Electron affinity, band gap and mean nearest-neighbour distance for a set of films that contain barium

The table lists the electron affinity, band gap and mean nearest-neighbour distance of 7 films that contain barium, as calculated with PBE in VASP.

```
crystal          crystal structure                     film  electron affinity (eV)  band gap (eV)  mean nearest-neighbour distance (Å)
BaCd2Sb2(11-20)              P-3m1                    7.3 Å                    3.31           0.44                                 3.00
BaTe(110)                rock salt                    7.5 Å                    2.70           0.90                                 3.48
Ba2S3(110)                  I4_1md                    6.5 Å                    2.28           1.70                                 2.67
BaO2(001)                   I4/mmm                   13.8 Å                    1.97           2.43                                 1.90
BaCO3(11-20)                   R3m                    5.4 Å                    1.31           3.95                                 1.58
BaSrCl4(110)                     –  10 Å, Sr at the surface                    1.83           4.56                                 2.99
BaClF(100)                  P4/nmm                    4.4 Å                    1.79           5.62                                 2.72
```

The largest band gap in the table is found for BaClF(100) (5.62 eV), the smallest for BaCd2Sb2(11-20) (0.44 eV). Crystals with a larger electron affinity tend to have a smaller band gap. An exception is formed by BaSrCl4(110) and BaCO3(11-20): BaSrCl4(110) has the larger electron affinity (1.83 eV against 1.31 eV), yet its band gap is larger (4.56 eV against 3.95 eV).